**Substitution energy and density of states near the Fermi level of arsenic-doped crystals**

Values of substitution energy and density of states near the Fermi level for 18 arsenic-doped crystals are given below. They were calculated with GPAW at the PBE level.

```json
[
  {"crystal": "NaAlSi", "crystal structure": "Cmme", "defect": "As-doped, −1% biaxial strain in the (110) plane, cell of 24 atoms", "substitution energy (eV)": -0.9, "DOS within 0.4 eV of the Fermi level (states/eV per atom)": 0.152},
  {"crystal": "LaRuSi", "crystal structure": "P4/nmm", "defect": "As-doped, cell of 24 atoms", "substitution energy (eV)": -0.2, "DOS within 0.4 eV of the Fermi level (states/eV per atom)": 0.680},
  {"crystal": "Si4Ge2SnC3", "crystal structure": "R3m", "defect": "As-doped, cell of 30 atoms", "substitution energy (eV)": 0.0, "DOS within 0.4 eV of the Fermi level (states/eV per atom)": 0.189},
  {"crystal": "SiGe", "crystal structure": "Iba2", "defect": "As-doped, cell of 32 atoms", "substitution energy (eV)": 0.1, "DOS within 0.4 eV of the Fermi level (states/eV per atom)": 0.208},
  {"crystal": "BaAl2P2", "crystal structure": "P6_3/mmc", "defect": "As-doped, cell of 30 atoms", "substitution energy (eV)": 0.1, "DOS within 0.4 eV of the Fermi level (states/eV per atom)": 0.103},
  {"crystal": "Ta2Si3C5", "crystal structure": "R3m", "defect": "As-doped, cell of 30 atoms", "substitution energy (eV)": 0.2, "DOS within 0.4 eV of the Fermi level (states/eV per atom)": 0.232},
  {"crystal": "AuSb2", "crystal structure": "Pa-3", "defect": "As-doped, cell of 24 atoms", "substitution energy (eV)": 0.2, "DOS within 0.4 eV of the Fermi level (states/eV per atom)": 0.435},
  {"crystal": "Si", "crystal structure": "I4_1/amd", "defect": "As-doped, cell of 32 atoms", "substitution energy (eV)": 0.3, "DOS within 0.4 eV of the Fermi level (states/eV per atom)": 0.381},
  {"crystal": "Si2Ge3Sn", "crystal structure": "P3m1", "defect": "As-doped, cell of 24 atoms", "substitution energy (eV)": 0.4, "DOS within 0.4 eV of the Fermi level (states/eV per atom)": 0.160},
  {"crystal": "Si4Ge5Pb", "crystal structure": "I-4m2", "defect": "As-doped, cell of 50 atoms", "substitution energy (eV)": 0.5, "DOS within 0.4 eV of the Fermi level (states/eV per atom)": 0.148},
  {"crystal": "Ti7PtSi8", "crystal structure": "Pm", "defect": "As-doped, cell of 32 atoms", "substitution energy (eV)": 0.5, "DOS within 0.4 eV of the Fermi level (states/eV per atom)": 0.580},
  {"crystal": "NbSnS2", "crystal structure": "P6_3/mmc", "defect": "As-doped, cell of 32 atoms", "substitution energy (eV)": 0.6, "DOS within 0.4 eV of the Fermi level (states/eV per atom)": 0.325},
  {"crystal": "NiPdSiGe", "crystal structure": "Pmn2_1", "defect": "As-doped, cell of 32 atoms", "substitution energy (eV)": 0.6, "DOS within 0.4 eV of the Fermi level (states/eV per atom)": 0.338},
  {"crystal": "Co3NiSi8", "crystal structure": "Pmmm", "defect": "As-doped, cell of 24 atoms", "substitution energy (eV)": 0.9, "DOS within 0.4 eV of the Fermi level (states/eV per atom)": 0.265},
  {"crystal": "AlMo6Si", "crystal structure": "Pm-3", "defect": "As-doped, cell of 32 atoms", "substitution energy (eV)": 0.9, "DOS within 0.4 eV of the Fermi level (states/eV per atom)": 0.495},
  {"crystal": "W2MoSi6", "crystal structure": "C2/m", "defect": "As-doped, cell of 27 atoms", "substitution energy (eV)": 1.2, "DOS within 0.4 eV of the Fermi level (states/eV per atom)": 0.172},
  {"crystal": "Ti2CS", "crystal structure": "P6_3/mmc", "defect": "As-doped, cell of 32 atoms", "substitution energy (eV)": 2.0, "DOS within 0.4 eV of the Fermi level (states/eV per atom)": 0.357},
  {"crystal": "WSi2C3", "crystal structure": "P3m1", "defect": "As-doped, cell of 48 atoms", "substitution energy (eV)": 2.8, "DOS within 0.4 eV of the Fermi level (states/eV per atom)": 0.297}
]
```

In this table the density of states near the Fermi level and the substitution energy show no clear relation. The highest density of states near the Fermi level is found for As-doped LaRuSi, with 0.680 states/eV per atom. The lowest is found for As-doped BaAl2P2, with 0.103 states/eV per atom. All defects are neutral, and their energies refer to atoms exchanged with the pure elements.